**Computed band gaps across crystals that contain yttrium**

For this table we calculated the band gaps of 11 crystals that contain yttrium, using HSE06@PBE as implemented in GPAW. Structure relaxation was done in an earlier step, using PBE. Mean atomic masses are taken from the formulas and are not part of the calculated output.

| crystal | band gap (eV) | mean atomic mass (u) |
|---|---|---|
| YAl2In3N6 (Cm) | 1.8 | 47.61 |
| YGaN2 (I4_1/amd) | 2.8 | 46.66 |
| Cs2RbYCl6 (Fm-3m) | 6.2 | 65.29 |
| Y2Ga9InN12 (P1) | 2.4 | 45.34 |
| YNbO4 (I-4m2) | 3.8 | 40.97 |
| Y2GaN3 (P-3m1) | 2.1 | 48.26 |
| Y2TaNbO8 (C2) | 5.6 | 48.30 |
| YTaSi2O8 (I-4m2) | 5.3 | 37.83 |
| YAl6InO12 (P1) | 5.2 | 27.88 |
| KYHf2O6 (Fm-3m) | 4.5 | 58.10 |
| YAl2GaN4 (P3m1) | 2.9 | 33.58 |

At the upper end of the band gap range is Cs2RbYCl6, with 6.2 eV. At the lower end is YAl2In3N6, with 1.8 eV. Knowing the mean atomic mass of a crystal here tells you little about its band gap.